Crystals of space group Imma that contain tellurium: volume per atom and formation energy

The table below lists the volume per atom and formation energy of 10 crystals of space group Imma that contain tellurium, as calculated with PBEsol in VASP. It should be noted that the mean atomic mass is taken from the formula rather than from the calculations.

```
crystal     volume per atom (Å³)  formation energy (eV/atom)  mean atomic mass (u)
Mg4TeSeS2                 20.155                      -1.201                  46.0
Mg3ZnTeSe3                21.321                      -0.909                  62.9
HfSnTe2S2                 26.619                      -0.629                 102.8
HfSnTe4                   31.147                      -0.419                 134.6
LiSbTe2                   27.317                      -0.415                  96.0
MgHgTe2                   26.736                      -0.395                 120.0
CdPb3Te4                  31.907                      -0.329                 155.6
CdPbTe2                   30.162                      -0.299                 143.7
Pb2TeS                    28.582                      -0.256                 143.5
TeSe                      26.597                       0.071                 103.3
```

In this set, the volume per atom is largest for CdPb3Te4 and smallest for Mg4TeSeS2, with values of 31.907 Å³ and 20.155 Å³. As a rule, the crystals with the higher mean atomic mass are also those with the larger volume per atom. An exception is found in TeSe and LiSbTe2: TeSe has the higher mean atomic mass of the two (103.3 u against 96.0 u), yet its volume per atom is smaller than that of LiSbTe2 (26.597 Å³ against 27.317 Å³). For the 3 crystals that contain selenium, the mean volume per atom is 22.691 Å³. For the remaining crystals it is 28.924 Å³.